I calculated the densities of 6 crystals of the NiAs type that contain nitrogen with PBE, using the unnamed plane-wave code, and collect the results in the table below. I obtained the mean atomic mass from the chemical formula alone, not from the calculations.

\begin{tabular}{lrr}
\hline
crystal & mean atomic mass (u) & density (g/cm³) \\
\hline
BN & 12.41 & 3.79 \\
AlN & 20.49 & 3.95 \\
GaN & 41.87 & 6.98 \\
GdN & 85.63 & 9.01 \\
HfN & 96.25 & 13.57 \\
TaN & 97.48 & 14.85 \\
\hline
\end{tabular}

Sorted by density, the crystals appear in exactly the same order as when sorted by mean atomic mass, with no exception. The density ranges from 3.79 g/cm³ for BN to 14.85 g/cm³ for TaN. Volumes calculated with PBE tend to be somewhat larger than measured ones, so the corresponding densities are expected to be slightly low.